The density of states near the Fermi level, formation energy and mean nearest-neighbour distance of 15 crystals that contain silicon were calculated with PBE, using VASP 6.6.1, and are given in the table. The mean atomic mass column comes from the formula, not from the calculations.

| crystal | structure | DOS within 0.2 eV of the Fermi level (states/eV per atom) | formation energy (eV/atom) | mean atomic mass (u) | mean nearest-neighbour distance (Å) |
|---|---|---|---|---|---|
| CoNiSi2P2 | R3m | 0.44 | -0.26 | 39.3 | 2.32 |
| Co2NiRuSi4 | R-3m | 0.39 | -0.41 | 48.7 | 2.42 |
| Nb2MoSi6 | Immm | 0.30 | -0.47 | 50.0 | 2.65 |
| ZrNbSi2 | R-3m | 0.57 | -0.47 | 60.1 | 2.61 |
| Ti2TaMoSi4 | Pmm2 | 0.44 | -0.38 | 60.6 | 2.62 |
| ZrSiSnC | Pmm2 | 0.68 | 0.32 | 62.5 | 2.19 |
| NbW2Si6 | Fmmm | 0.28 | -0.39 | 69.9 | 2.64 |
| TiPtSi2 | Pmma | 0.52 | -0.59 | 74.8 | 2.55 |
| VW3Si5 | Imm2 | 0.48 | -0.20 | 82.5 | 2.63 |
| Hf2TaVSi4 | Pmmm | 0.53 | -0.31 | 87.7 | 2.60 |
| Ta3VSi4 | Pmm2 | 0.42 | -0.28 | 88.3 | 2.60 |
| Hf2V2SiGe | P4mm | 0.44 | -0.68 | 93.3 | 2.62 |
| HfIrSi2 | Pmma | 0.54 | -0.54 | 106.7 | 2.56 |
| PdIrSi | P-62m | 0.65 | -0.53 | 108.9 | 2.43 |
| Ta2SiGe | Pmmm | 0.43 | -0.13 | 115.7 | 2.63 |

Sorting by formation energy gives no clear trend in mean atomic mass. The highest formation energy belongs to ZrSiSnC (0.32 eV/atom), the lowest formation energy to Hf2V2SiGe (-0.68 eV/atom).